## Crystals of space group P1 that contain selenium compared by mean nearest-neighbour distance and band gap

Calculations with PBEsol, run in GPAW, supplied the mean nearest-neighbour distance and band gap of the 9 crystals of space group P1 that contain selenium collected in the table below. Whether all of these crystals can be produced is a question such calculations leave open. Some of them are, for now, purely hypothetical.

```
crystal,mean nearest-neighbour distance (Å),band gap (eV)
Te4Se5,2.61,0.00
GaIn3Te3Se,2.91,0.00
Li2AlGaTe2Se2,2.50,2.02
ZrZnCu2Se3S,2.34,0.84
ZnCu2GeTeSe3,2.41,0.00
Ge2SnPbSe2S2,2.63,0.00
Ge6TeSe2S3,2.56,0.19
Rb4B4Se9S3,2.28,1.58
GeSnSe3S,2.34,1.31
```

There is a general trend linking the two properties. Crystals whose band gap is larger mostly have a mean nearest-neighbour distance that is smaller. The trend does not always hold. Li2AlGaTe2Se2 has a larger band gap than ZrZnCu2Se3S (2.02 eV against 0.84 eV), yet its mean nearest-neighbour distance is larger: 2.50 Å compared with 2.34 Å.